# Calculated band gap, mean nearest-neighbour distance and effective hole mass of crystals that contain sulfur

For 6 crystals that contain sulfur, the band gap, mean nearest-neighbour distance and effective hole mass were computed with optB88-vdW. The program used was CP2K. The table summarises the results.

```
crystal,structure,band gap (eV),mean nearest-neighbour distance (Å),hole mass (mₑ)
GaInS2,P-3m1,0.63,2.474,0.23
W2Se3S,C2/m,0.97,2.494,0.89
ZrHfS4,C2/m,0.83,2.546,0.71
ZrHf2S6,P-3m1,0.89,2.549,0.71
TiSn2S6,P-3m1,0.43,2.564,0.91
CdS,zinc blende,0.88,2.580,0.25
```

The band gap ranges from 0.43 eV for TiSn2S6 to 0.97 eV for W2Se3S. If we compare band gap and mean nearest-neighbour distance, no consistent pattern emerges in this set.